**Calculated gap between filled and empty levels and maximum atomic spin moment of point defects in crystals that contain aluminium**

I calculated the gap between filled and empty levels and maximum atomic spin moment of 10 point defects in crystals that contain aluminium with WC, using GPAW 26.7.0, and collected the results in the table below. All structures come from an earlier relaxation with r2SCAN, and I used them as they were.

```
crystal,crystal structure,defect,gap between filled and empty levels (eV),max. spin moment of an atom (μB)
LaY2AlO6,R3,16.7% N,0.63,0.3
Al2O3,R-3c,"Te-doped, cell of 40 atoms",0.52,0.4
AlP,zinc blende,"V-doped, cell of 54 atoms",0.47,1.7
NbAlO4,C2/m,25% Sn,0.28,0.4
Al3Ga2InN6,Cm,"Al vacancy (site 3 of 3), cell of 35 atoms",0.08,0.3
AlBO3,R-3c,"Zn-doped, cell of 40 atoms",0.00,0.1
Al2Ga2InN5,R3m,"N vacancy (next to 3 Ga and 1 In), cell of 29 atoms",0.00,0.1
HfTiAl4O10,Amm2,10% N,0.00,0.2
Al5GaN6,P31m,"Si-doped, cell of 36 atoms",0.00,0.2
Al3GaAs2P2,Pm,"As vacancy (next to 4 Al), cell of 31 atoms",0.00,0.1
```

I see a tendency for crystals with a larger gap between filled and empty levels to have a larger maximum atomic spin moment too, with some exceptions. Compare LaY2AlO6 with 16.7% N with V-doped AlP. With 0.63 eV against 0.47 eV, LaY2AlO6 with 16.7% N has a larger gap between filled and empty levels, yet its maximum atomic spin moment of 0.3 μB is smaller than the 1.7 μB of V-doped AlP. For the 4 crystals that contain gallium, the gap between filled and empty levels averages 0.02 eV, against 0.32 eV for the remaining ones.